Calculated effective hole mass, band gap, effective electron mass and formation energy of crystals of three elements

This table contains calculated values of effective hole mass, band gap, effective electron mass and formation energy for 14 crystals of three elements. All calculations were done in GPAW 26.7.0 using r2SCAN.

| crystal | hole mass (mₑ) | band gap (eV) | electron mass (mₑ) | formation energy (eV/atom) |
|---|---|---|---|---|
| Lu4Ti3O12 (R-3) | 0.97 | 3.12 | 1.46 | −3.5745 |
| Al5GaN6 (P31m) | 0.66 | 4.40 | 0.30 | −1.4448 |
| Al4As3P (I-42m) | 0.29 | 1.73 | 0.31 | −0.6629 |
| Al5BN6 (P3m1) | 0.80 | 4.70 | 0.37 | −1.3832 |
| ZrSnSe4 (I-4) | 0.87 | 1.24 | 0.65 | −0.7897 |
| GaBN2 (P3m1) | 0.67 | 3.64 | 0.35 | −0.5016 |
| SrMgBr4 (P4/mmm) | 0.82 | 2.68 | 0.35 | −1.9633 |
| AlIn2As3 (Imm2) | 0.13 | 0.81 | 0.06 | −0.4718 |
| Zn5Te4Se (Cm) | 0.25 | 1.65 | 0.12 | −0.6186 |
| YAg3Br6 (Fm-3m) | 0.65 | 0.63 | 0.37 | −0.8935 |
| MgSiAs2 (I-42d) | 0.26 | 1.53 | 0.35 | −0.4244 |
| Ga4SbAs3 (Pmm2) | 0.09 | 0.52 | 0.04 | −0.3823 |
| HfNiSi (half-Heusler) | 0.63 | 0.85 | 0.67 | −0.8530 |
| Li8I7Cl (Fm-3m) | 0.72 | 4.40 | 0.43 | −1.5431 |

A larger effective electron mass usually goes together with a larger effective hole mass in this table. The trend is broken by HfNiSi and SrMgBr4. With 0.67 mₑ, HfNiSi has a larger effective electron mass than SrMgBr4 with 0.35 mₑ, but the effective hole mass of HfNiSi (0.63 mₑ) is smaller than that of SrMgBr4 (0.82 mₑ). Separating the 4 crystals that contain arsenic from the others gives mean effective electron masses of 0.19 mₑ and 0.51 mₑ, respectively.